## Density of states near the Fermi level and volume per atom of crystals of space group P-6m2

In the following table, 8 crystals of space group P-6m2 are compared by their density of states near the Fermi level and volume per atom. These values come from calculations with LDA in SIESTA. The mean atomic mass in the table is not a result of the calculations. It follows directly from the formula of each crystal.

| crystal | DOS within 0.2 eV of the Fermi level (states/eV per atom) | volume per atom (Å³) | mean atomic mass (u) |
|---|---|---|---|
| TiBPN | 0.2 | 11.671 | 25.91 |
| IrRu5 | 0.8 | 13.259 | 116.26 |
| WPF | 0.9 | 14.147 | 77.94 |
| Cu3Sn | 0.3 | 14.408 | 77.34 |
| WPCl | 0.6 | 16.384 | 83.42 |
| WPBr | 0.8 | 17.453 | 98.24 |
| ZrTaS4 | 0.4 | 19.399 | 66.74 |
| WAsI | 0.8 | 20.709 | 128.55 |

Among these crystals, the density of states near the Fermi level is highest for WPF (0.9 states/eV per atom) and lowest for TiBPN (0.2 states/eV per atom). As a rough trend, the density of states near the Fermi level is higher for crystals whose mean atomic mass is higher. IrRu5 and WPF go against this tendency. IrRu5 has the higher mean atomic mass of the two (116.26 u against 77.94 u), but its density of states near the Fermi level (0.8 states/eV per atom) is lower than that of WPF (0.9 states/eV per atom). For the crystals that contain tungsten, 4 in total, the mean density of states near the Fermi level is 0.8 states/eV per atom. For the rest it is 0.4 states/eV per atom. Although the mean atomic mass of WPF (77.94 u) is almost equal to that of Cu3Sn (77.34 u), the density of states near the Fermi level differs clearly: 0.9 states/eV per atom against 0.3 states/eV per atom. The series WPF 0.9 states/eV per atom, WPCl 0.6 states/eV per atom, WPBr 0.8 states/eV per atom changes only one element, which moves down a group of the periodic table. The density of states near the Fermi level does not change in a single direction along it.